## Defect formation energy and maximum shift of a host atom across point defects in crystals that contain silicon

The defect formation energy and maximum shift of a host atom in this table come from PET-OMat-S+D3(BJ) calculations in UPET 0.3.1 and cover 15 point defects in crystals that contain silicon.

```
crystal     crystal structure                                               defect  defect formation energy (eV)  max. shift of a host atom (Å)
SiGe3O8                  P2/m           Ge vacancy (site 2 of 2), cell of 47 atoms                          11.6                            0.1
Ge2SiN4                 I-42d                         Si vacancy, cell of 27 atoms                          10.5                            0.2
Si3Ge3N8                   R3                         Si vacancy, cell of 27 atoms                          10.1                            0.3
LaNbSi2O8               I-4m2           Si vacancy (site 2 of 2), cell of 35 atoms                           9.5                            0.6
Si2GeN4                    Cc                    Si interstitial, cell of 29 atoms                           7.5                            0.8
V6PtSi                   Pm-3                         Pt vacancy, cell of 31 atoms                           5.0                            0.1
Si3Ge2SnN8                 Pm            N vacancy (site 8 of 8), cell of 27 atoms                           3.6                            0.3
SiSnC2                 P6_3mc                    Cu interstitial, cell of 33 atoms                           3.3                            0.1
Mg2SiSnN4                 I-4                          N vacancy, cell of 31 atoms                           2.8                            0.2
SiO2                     Fddd            O vacancy (site 2 of 2), cell of 35 atoms                           1.2                            0.3
ZrPtSi           half-Heusler                    Cu interstitial, cell of 25 atoms                           1.1                            0.1
Si7SnC8                    Pm                    Li interstitial, cell of 33 atoms                           0.9                            0.1
TiSiC2                   P3m1  C vacancy (next to 1 Si and 3 Ti), cell of 35 atoms                           0.2                            0.2
SiGeSnN4                   Cm                  Ge-on-Sn antisite, cell of 28 atoms                          -0.8                            0.1
Si2GeSn3N8                 Pm    Si-on-Sn antisite (site 1 of 3), cell of 28 atoms                          -3.1                            0.4
```

Defect formation energy ranges from -3.1 eV for the Si-on-Sn antisite in Si2GeSn3N8 up to 11.6 eV for the Ge vacancy in SiGe3O8. In this set, maximum shift of a host atom and defect formation energy do not seem to be related in any clear way. I treat the defects as neutral, with energies given for atoms exchanged with the pure elements.